## Point defects in crystals that contain germanium: outward shift of the neighbours and maximum shift of a host atom

Below are 9 point defects in crystals that contain germanium with their outward shift of the neighbours and maximum shift of a host atom. The values come from PBE calculations run in GPAW.

\begin{tabular}{lrrrr}
\hline
crystal & crystal structure & defect & mean outward shift of neighbours (Å) & max. shift of a host atom (Å) \\
\hline
SiGe & P-6m2 & Si-on-Ge antisite (next to 3 Ge and 1 Si), cell of 32 atoms & 0.0 & 0.05 \\
GaGeTe & – & Te-on-Ge antisite, sheet, cell of 24 atoms & 0.3 & 0.33 \\
Ge3As4 & P-43m & Ge vacancy, cell of 27 atoms & -0.7 & 0.94 \\
Si2GeC3 & P3m1 & Ge vacancy, cell of 23 atoms & 0.2 & 0.18 \\
SiGe9 & R3m & Ge vacancy (site 5 of 9), cell of 29 atoms & -0.6 & 2.19 \\
Si8Ge3Sn & P3m1 & Ge vacancy (site 2 of 3), cell of 35 atoms & -0.3 & 0.70 \\
Ta10Si3Ge3 & Fmm2 & Ta vacancy (next to 2 Ge, 3 Si and 6 Ta), cell of 31 atoms & 0.0 & 0.39 \\
Si3GeSnC3 & P3m1 & C vacancy (next to 1 Si), cell of 31 atoms & 0.0 & 0.17 \\
Si3Ge7 & R3m & Ge vacancy (site 5 of 7), cell of 39 atoms & -0.2 & 0.43 \\
\hline
\end{tabular}

The maximum shift of a host atom ranges from 0.05 Å for the Si-on-Ge antisite in SiGe to 2.19 Å for the Ge vacancy in SiGe9. Crystals with a larger outward shift of the neighbours tend to have a smaller maximum shift of a host atom. Not every crystal fits. The Te-on-Ge antisite in GaGeTe has the larger outward shift of the neighbours (0.3 Å, against 0.0 Å for the Si-on-Ge antisite in SiGe) but the larger maximum shift of a host atom (0.33 Å, against 0.05 Å).